Crystals of space group I4/mcm: minimum direct gaps

The rows hold 13 crystals of space group I4/mcm. Their minimum direct gaps are calculated values, obtained with r2SCAN in VASP. All crystal structures had been relaxed with PBEsol before these calculations. Unlike the other values, mean atomic mass is taken directly from the formula.

| crystal | minimum direct gap (eV) | mean atomic mass (u) |
|---|---|---|
| KHF2 | 8.017 | 19.53 |
| CsHF2 | 7.362 | 42.98 |
| Rb3ZnCl5 | 5.081 | 55.45 |
| SrHfO3 | 4.775 | 62.82 |
| SrZrO3 | 4.343 | 45.37 |
| CsPbCl3 | 2.582 | 89.29 |
| SrSnO3 | 2.567 | 50.87 |
| SrTiO3 | 2.353 | 36.70 |
| CsPbBr3 | 2.128 | 115.96 |
| SrTaNO2 | 1.270 | 62.91 |
| NaInTe2 | 1.105 | 98.25 |
| NaGaTe2 | 0.540 | 86.98 |
| ZnPbTe2 | 0.276 | 131.94 |

KHF2 has the largest minimum direct gap in the table, 8.017 eV. ZnPbTe2 has the smallest minimum direct gap, 0.276 eV. Where the mean atomic mass is higher, the minimum direct gap is mostly smaller. Rb3ZnCl5 breaks the tendency. With 55.45 u, its mean atomic mass is higher than the 36.70 u of SrTiO3. Its minimum direct gap of 5.081 eV is larger than the 2.353 eV of SrTiO3. SrHfO3 and SrTaNO2 match in mean atomic mass (62.82 u, 62.91 u) but not in minimum direct gap (4.775 eV, 1.270 eV).